For 15 films with (110) faces, the table gives surface energy, mean nearest-neighbour distance, ionisation energy and minimum direct gap. Everything in it was computed with PBEsol in the unnamed plane-wave code.

\begin{tabular}{lrrrrrr}
\hline
crystal & crystal structure & film & surface energy (J/m²) & mean nearest-neighbour distance (Å) & ionisation energy (eV) & minimum direct gap (eV) \\
\hline
BaSrBiCl(110) & P4/mmm & 9.9 Å & 0.270 & 3.22 & 3.177 & 0.3 \\
LiCl(110) & rock salt & 19.7 Å & 0.375 & 2.47 & 6.675 & 5.2 \\
CdSe(110) & rock salt & 4.0 Å & 0.404 & 2.59 & 5.165 & 0.9 \\
Cd2SeS(110) & I-42d & 6.3 Å & 0.412 & 2.50 & 5.741 & 1.6 \\
Ga3Sb2As(110) & Cmc2\_1 & 12.4 Å & 0.497 & 2.50 & 4.709 & 0.9 \\
InAs(110) & zinc blende & 10.8 Å & 0.554 & 2.62 & 4.867 & 0.6 \\
BaSe(110) & rock salt & 13.9 Å & 0.657 & 3.17 & 3.910 & 1.7 \\
In2PN(110) & Pmc2\_1 & 13.3 Å & 0.675 & 2.22 & 5.231 & 0.6 \\
ZrTiO4(110) & C2/m & 7.4 Å & 0.713 & 1.87 & 7.139 & 3.4 \\
Sr2ZnAsP(110) & Cmc2\_1 & 16.3 Å & 0.954 & 2.63 & 2.744 & 0.7 \\
LaTaO4(110) & Cmc2\_1 & 7.6 Å & 0.969 & 1.98 & 5.817 & 3.9 \\
LaNbO4(110) & C2/c & 9.8 Å & 0.980 & 1.96 & 4.965 & 3.7 \\
Lu2Si2O7(110) & C2/m & 5.3 Å & 1.180 & 1.73 & 6.395 & 3.6 \\
GaAlN2(110) & P4/mmm & 16.6 Å & 1.236 & 2.05 & 4.399 & 1.5 \\
ScN(110) & zinc blende & 6.8 Å & 1.666 & 2.02 & 3.659 & 1.8 \\
\hline
\end{tabular}

Of all the crystals listed, LiCl(110) has the largest minimum direct gap and BaSrBiCl(110) the smallest minimum direct gap: 5.2 eV and 0.3 eV, respectively. Going up in minimum direct gap, the mean nearest-neighbour distance mostly goes down: a larger minimum direct gap tends to come with a smaller mean nearest-neighbour distance. A case that breaks the pattern is BaSe(110). Its minimum direct gap is larger than that of In2PN(110) (1.7 eV vs. 0.6 eV), and still its mean nearest-neighbour distance is larger, 3.17 Å against 2.22 Å for In2PN(110). The 4 crystals that contain oxygen have a mean minimum direct gap of 3.6 eV. The rest come to 1.4 eV.